Table of change in volume per atom and distance to the site's neighbours for point defects in crystals that contain zinc

This table reports calculated change in volume per atom and distance to the site's neighbours for 6 point defects in crystals that contain zinc. The calculations were made with PET-OMat-S in UPET.

| crystal | crystal structure | defect | change in volume (%) | mean distance to neighbours (Å) |
|---|---|---|---|---|
| Mg3ZnTe4 | P-43m | Ag-doped, cell of 32 atoms | -0.2 | 2.8074 |
| SrZn2Sb2 | P-3m1 | Au-doped, cell of 30 atoms | 0.6 | 2.8872 |
| HgZnTe2 | P3m1 | 11.1% Ga | 0.7 | 2.7376 |
| K4ZnP2 | R-3m | Si-doped, cell of 28 atoms | 1.5 | 2.3129 |
| ZnAl2Se4 | I-4 | 25% Ge | 2.5 | 2.5677 |
| Zn2SeS | R3m | 14.3% Bi | 2.9 | 2.6339 |

A larger distance to the site's neighbours usually goes with a smaller change in volume per atom in this table. Zn2SeS with 14.3% Bi does not fit this tendency: its distance to the site's neighbours is larger than that of Si-doped K4ZnP2 (2.6339 Å against 2.3129 Å), yet its change in volume per atom is larger (2.9 % against 1.5 %). The distance to the site's neighbours is largest for Au-doped SrZn2Sb2 and smallest for Si-doped K4ZnP2, with values of 2.8872 Å and 2.3129 Å.